Fermi velocity, degree of spin polarisation near the Fermi level and net spin moment per atom of crystals of two elements

This table brings together 12 crystals of two elements and reports their Fermi velocity, degree of spin polarisation near the Fermi level and net spin moment per atom, which we compute with LDA in FLEUR. The crystal structures rest on a relaxation with PBEsol, carried out before the present calculations. The mean atomic mass does not come from the calculations but follows directly from the formula.

```
crystal   structure  mean Fermi velocity (×10⁵ m/s)  degree of spin polarisation (%)  net moment per atom (μB)  mean atomic mass (u)
VCl2       fluorite                             2.1                             99.9                       1.0                  40.6
PrN       rock salt                             0.6                             92.0                       0.9                  77.5
NdPt3    Cu3Au type                             0.7                             90.3                       0.7                 182.4
TmCd      CsCl type                             0.7                             88.4                       0.6                 140.7
TmMg3    Cu3Au type                             1.3                             77.8                       0.3                  60.5
Ni3Au    Cu3Au type                             2.1                             75.0                       0.4                  93.3
CoCu      CsCl type                             3.2                             74.5                       0.7                  61.2
CoCu           Cmmm                             3.0                             65.2                       0.7                  61.2
AlFe      CsCl type                             3.2                             59.9                       0.3                  41.4
CrTe      NiAs type                             3.3                             32.4                       1.6                  89.8
MgMn      CsCl type                             2.7                             31.1                       1.5                  39.6
Ti3Mn    Cu3Au type                             2.8                              1.8                       0.4                  49.6
```

As a rule, the crystals with the higher degree of spin polarisation near the Fermi level show the lower Fermi velocity. CoCu (CsCl type) and MgMn run against this trend: CoCu (CsCl type) has the higher degree of spin polarisation near the Fermi level (74.5 % against 31.1 %), yet its Fermi velocity is higher, 3.2 ×10⁵ m/s against 2.7 ×10⁵ m/s.